In the following table, 15 point defects in crystals that contain sulfur are compared by their change in volume per atom and distance to the site's neighbours, as calculated with r2SCAN+D3(BJ) in VASP.

| crystal | crystal structure | defect | change in volume (%) | mean distance to neighbours (Å) |
|---|---|---|---|---|
| Sb2S3 | C2/m | Mg-doped, cell of 30 atoms | -4.04 | 2.4842 |
| Hf3Te3Se2S | P3m1 | 16.7% Cl | -2.79 | 2.6620 |
| HfTiSe2S2 | P3m1 | P-doped, cell of 24 atoms | -2.48 | 2.5420 |
| SnSeS | P2_1/m | P-doped, cell of 24 atoms | -1.68 | 2.5916 |
| Mo2TeSe2S | P3m1 | As-doped, cell of 24 atoms | -1.08 | 2.5288 |
| ZrTiS4 | P-3m1 | 12.5% P | -0.87 | 2.4791 |
| Ta2Mo2Se7S | P3m1 | 14.3% As | -0.52 | 2.5048 |
| SiS2 | CdI2 type | Fe-doped, cell of 27 atoms | -0.49 | 2.2931 |
| ZrHf2S6 | P-3m1 | As-doped, cell of 36 atoms | -0.27 | 2.6945 |
| WMo3Se4S4 | R3m | Sb-doped, cell of 24 atoms | 0.25 | 2.7362 |
| TaMoS4 | Pmmn | As-doped, cell of 24 atoms | 0.47 | 2.5792 |
| SnTeS | P3m1 | 8.33% Ga | 1.10 | 2.8523 |
| WS2 | P6_3/mmc | Zn-doped, cell of 24 atoms | 1.45 | 2.4563 |
| NbS2 | R3m | 14.3% Sb | 2.88 | 2.6216 |
| VMoS4 | P-6m2 | Sb-doped, cell of 24 atoms | 3.90 | 2.5038 |

Among these crystals, SnTeS with 8.33% Ga shows the largest distance to the site's neighbours (2.8523 Å), while Fe-doped SiS2 shows the smallest (2.2931 Å). Knowing the distance to the site's neighbours of a crystal in this table gives little indication of its change in volume per atom.